Crystals that contain oxygen compared by band gaps

Here are 13 crystals that contain oxygen. Their band gaps were calculated with r2SCAN in VASP 6.6.1. Geometries come from an earlier relaxation with PBE. Only the mean atomic mass is not a calculated value. It follows from the formula. Not all of these crystals are known to be makeable, and some exist only as calculations. These results don't settle that.

| crystal | structure | band gap (eV) | mean atomic mass (u) |
|---|---|---|---|
| TiTaPb2O6 | Pmm2 | 0.000 | 73.9 |
| Li2NiAuO4 | I-4m2 | 0.000 | 41.7 |
| TiZnBi2O6 | P4/mmm | 0.000 | 62.7 |
| Tl6BiSbO6 | Cm | 1.563 | 118.1 |
| K2BiSbO6 | R3 | 1.835 | 50.5 |
| KNbO3 | cubic perovskite | 1.880 | 36.0 |
| Ta3VO10 | Amm2 | 2.119 | 53.8 |
| Ga3InO6 | R3 | 2.470 | 42.0 |
| Sr2TiSnO6 | Pmm2 | 2.782 | 43.8 |
| Li4ZrPbO6 | C2 | 2.802 | 35.2 |
| BaTiB2O6 | R-3 | 2.875 | 30.3 |
| SiGeO4 | P-3m1 | 4.410 | 27.5 |
| Si3CO8 | Fmm2 | 5.935 | 18.7 |

Where the band gap is larger, the mean atomic mass is mostly lower. One exception is Ta3VO10. Its band gap is larger than that of Li2NiAuO4 (2.119 eV vs 0.000 eV), but its mean atomic mass is higher (53.8 u vs 41.7 u).